**Phosphorus-doped crystals that contain tellurium: distance to the site's neighbours and density of states near the Fermi level**

The distance to the site's neighbours and density of states near the Fermi level given here for 11 phosphorus-doped crystals that contain tellurium are results of PBE+D3(BJ) calculations carried out with VASP 6.6.1.

```
crystal     crystal structure                     defect  mean distance to neighbours (Å)  DOS within 0.4 eV of the Fermi level (states/eV per atom)
RhTe2               CdI2 type  P-doped, cell of 27 atoms                           2.2915                                                       0.53
PdPtTe2                   R3m  P-doped, cell of 28 atoms                           2.3192                                                       0.48
TiTe2               CdI2 type  P-doped, cell of 27 atoms                           2.4101                                                       0.46
TiNbTe2Se2                 Pm  P-doped, cell of 24 atoms                           2.4206                                                       0.53
Pt3Te4                   R-3m  P-doped, cell of 28 atoms                           2.4508                                                       0.36
PdTeSe                   P3m1  P-doped, cell of 36 atoms                           2.4718                                                       0.46
TaMoTeS3                 P3m1  P-doped, cell of 24 atoms                           2.4728                                                       0.41
Hf2Te2SeS                P3m1  P-doped, cell of 24 atoms                           2.5171                                                       0.22
HfTe2               CdI2 type  P-doped, cell of 27 atoms                           2.5188                                                       0.26
Hf2TeSe3                 P3m1  P-doped, cell of 24 atoms                           2.5359                                                       0.22
Sn2TeS3                  P3m1  P-doped, cell of 24 atoms                           2.5656                                                       0.21
```

A tendency is seen for the distance to the site's neighbours to be smaller in crystals whose density of states near the Fermi level is higher. This does not hold for P-doped TiNbTe2Se2 and P-doped PdPtTe2. The density of states near the Fermi level of P-doped TiNbTe2Se2 is higher, 0.53 states/eV per atom against 0.48 states/eV per atom, while its distance to the site's neighbours is larger, 2.4206 Å against 2.3192 Å.